Table of mean nearest-neighbour distance and minimum direct gap for crystals of space group C2/c

I ran r2SCAN calculations in the unnamed plane-wave code for 19 crystals of space group C2/c. The table gives their mean nearest-neighbour distance and minimum direct gap.

```
crystal,mean nearest-neighbour distance (Å),minimum direct gap (eV)
Pb3TeSe2,3.094,0.79
Sr3Si2Sb4,2.786,0.79
Sr3Si2As4,2.614,1.25
Sr3Si2P4,2.521,1.44
InAuS3,2.410,0.79
NaMgAlS3,2.336,2.86
Sc2GaN3,2.175,1.90
YScGaN3,2.175,1.52
ScGaInN3,2.165,2.22
Sc2AlN3,2.127,2.00
YBiO4,2.090,1.34
LuBiO4,2.082,1.06
Ca2VN3,1.993,2.10
LaTaO4,1.983,4.80
ThTi2O6,1.958,3.80
LuTaO4,1.953,4.76
LiNbO3,1.937,4.13
TiO2,1.807,4.05
CO2,1.374,6.26
```

Only one element changes along Sr3Si2P4 1.44 eV, Sr3Si2As4 1.25 eV, Sr3Si2Sb4 0.79 eV, going down a group. The minimum direct gap falls at each step. Mean nearest-neighbour distance and minimum direct gap mostly move in opposite directions. Where the mean nearest-neighbour distance is larger, the minimum direct gap is usually smaller. Against this, NaMgAlS3 has a larger mean nearest-neighbour distance than LuBiO4 (2.336 Å against 2.082 Å). Its minimum direct gap, 2.86 eV, is larger than that of LuBiO4, 1.06 eV. A further case is Sc2GaN3 next to YBiO4. The mean nearest-neighbour distance is 2.175 Å for Sc2GaN3 and 2.090 Å for YBiO4, which makes it larger for Sc2GaN3. The minimum direct gap of Sc2GaN3, at 1.90 eV, is still larger than that of YBiO4, at 1.34 eV. Averaged over the 8 crystals that contain oxygen, the minimum direct gap is 3.77 eV. For the rest it is 1.61 eV.